Table of mean nearest-neighbour distance, shear modulus and maximum zone-centre phonon frequency without LO shift for crystals of two elements

For 12 crystals of two elements, mean nearest-neighbour distance, shear modulus and maximum zone-centre phonon frequency without LO shift were calculated with EAM in LAMMPS 22 Jul 2025 and are tabulated below.

```
crystal,structure,mean nearest-neighbour distance (Å),shear modulus (GPa),"max. phonon at Γ, no LO shift (cm⁻¹)"
Co3Ag2,R-3m,2.57,49.09,290.84
NiPd,Pmmn,2.57,43.73,253.75
NiMo2,I4/mcm,2.51,128.09,341.58
Fe3Cu5,P4mm,2.54,37.58,277.38
Co5Pd,P-6m2,2.51,57.98,310.39
Ag3Au,Cu3Au type,2.88,34.29,171.94
Ag7Au,Pmm2,2.86,31.44,167.04
Co4Pd,Immm,2.51,54.82,284.42
Ni3Pd,P-6m2,2.52,55.00,286.68
TaW6,Fmmm,2.74,140.37,231.39
W3Mo4,C2/m,2.73,137.05,270.36
FeCo,CsCl type,2.45,68.39,288.55
```

With 2.88 Å, Ag3Au tops the table in mean nearest-neighbour distance. At the bottom is FeCo, with 2.45 Å. Where the mean nearest-neighbour distance is larger, the maximum zone-centre phonon frequency without LO shift is usually lower. This does not hold for Co3Ag2 and Co4Pd. Although Co3Ag2 has the larger mean nearest-neighbour distance (2.57 Å against 2.51 Å), its maximum zone-centre phonon frequency without LO shift of 290.84 cm⁻¹ is higher than the 284.42 cm⁻¹ of Co4Pd.